Calculated minimum direct gaps for crystals that contain mercury

The table below lists the minimum direct gaps of 10 crystals that contain mercury, as calculated with G0W0@PBE in ABINIT. The crystal structures had been relaxed with PBE+D3(BJ) before these calculations. The mean atomic mass follows from the formula and is therefore not a calculated result.

\begin{tabular}{lrrr}
\hline
crystal & structure & minimum direct gap (eV) & mean atomic mass (u) \\
\hline
HgIBr & P-4m2 & 1.66 & 135.80 \\
Hg3SeS2 & C2 & 1.59 & 124.14 \\
CdHgI2Br2 & P-4m2 & 2.38 & 121.10 \\
HgICl & P-4m2 & 1.51 & 120.98 \\
ZnHg2Se3 & C2 & 1.39 & 117.25 \\
HgS & P3\_221 & 2.01 & 116.33 \\
HgO & P3\_221 & 2.30 & 108.29 \\
CdHgBr4 & P-4m2 & 3.07 & 105.44 \\
MgHgCl4 & P-4m2 & 4.28 & 61.12 \\
TiHgCl2O2 & Pmm2 & 2.92 & 58.56 \\
\hline
\end{tabular}

In general, a larger minimum direct gap goes together with a lower mean atomic mass. Compare HgIBr with ZnHg2Se3. The minimum direct gap is larger for HgIBr (1.66 eV, against 1.39 eV), while the mean atomic mass of HgIBr is higher (135.80 u, against 117.25 u). For the 3 crystals that contain chlorine, the minimum direct gap averages 2.90 eV, against 2.06 eV for the other crystals. Of the crystals listed, MgHgCl4 has the largest minimum direct gap, 4.28 eV, and ZnHg2Se3 the smallest, 1.39 eV.